**Computed formation energy and minimum direct gap of selected crystals that contain selenium**

For 7 crystals that contain selenium, the formation energy and minimum direct gap were calculated with SIESTA at the PBEsol+D3(BJ) level. The results are given in the table.

```
crystal           formation energy (eV/atom)  minimum direct gap (eV)
Ga2TeSe (P-6m2)                      -0.3739                      0.2
Cd4HgSe5 (I-4m2)                     -0.4194                      0.3
AlCdAsSe (R3m)                       -0.4278                      1.3
In4TeSe2S (Pm)                       -0.4317                      0.4
GaSe (P6_3/mmc)                      -0.5502                      0.9
Cd2SeS (P3m1)                        -0.5674                      0.7
Mg6Cd2SeS7 (Cm)                      -1.2745                      2.4
```

Crystals with a higher formation energy tend to have a smaller minimum direct gap. AlCdAsSe goes against this: its formation energy is higher than that of Cd2SeS (-0.4278 eV/atom against -0.5674 eV/atom), yet its minimum direct gap is larger (1.3 eV against 0.7 eV). The minimum direct gap ranges from 0.2 eV for Ga2TeSe to 2.4 eV for Mg6Cd2SeS7. Whether all of these crystals can be made is not shown by calculations of this kind, and some of them exist only on paper.